The table below gives the Poisson's ratio, minimum optical phonon frequency, elastic constant C12 and volume per atom of 18 crystals of three elements. All values were obtained from PET-MAD-S 1.6 calculations carried out in UPET 0.3.1.

```
crystal           Poisson's ratio  min. optical phonon at Γ (cm⁻¹)  C12 (GPa)  volume per atom (Å³)
TiNbAl6 (P4/mmm)            0.171                            154.9      88.32                 15.70
Ca3PF3 (Pm-3m)              0.194                           -144.3      16.00                 21.00
Ti5C2N3 (R-3m)              0.230                            137.1     144.55                  9.82
Ti7NbS8 (P-6m2)             0.232                            149.2      68.46                 15.02
Ca3GeSe4 (Pm-3m)            0.233                           -134.1      18.49                 25.51
Ta2AsP (P-6m2)              0.236                            142.2      92.63                 16.52
SiGe3Sn2 (P3m1)             0.271                             47.2      37.30                 26.38
Mg3ZnSe4 (R-3m)             0.272                             46.7      45.71                 20.13
Ba2HF3 (R3m)                0.276                             68.0      33.90                 19.88
KAsTe2 (P4/mbm)             0.285                           -128.8      12.61                 34.24
TiCu4Ag (F-43m)             0.290                             87.2     100.58                 13.09
K3SI (R3)                   0.292                             42.2       8.91                 43.12
LuIn2Si (P4/mmm)            0.303                            -77.0      50.69                 21.31
Ta4NbC5 (P-6m2)             0.304                             44.4      91.44                 11.60
HfZnN2 (R-3m)               0.311                             74.6     130.24                 10.99
HfWSi (P3m1)                0.330                            110.3      83.67                 17.73
PtWGe2 (Heusler)            0.348                            127.4     139.46                 15.04
VInC2 (R3m)                 0.360                            122.9     124.63                 13.91
```

The volume per atom broadly decreases as the elastic constant C12 increases across the table. PtWGe2 and Ta4NbC5 depart from this pattern: with 139.46 GPa against 91.44 GPa, PtWGe2 has the higher elastic constant C12, yet its volume per atom of 15.04 Å³ is larger than the 11.60 Å³ found for Ta4NbC5.

A negative frequency in this table should be read as an imaginary one, and any such mode indicates that the structure is unstable in the form considered.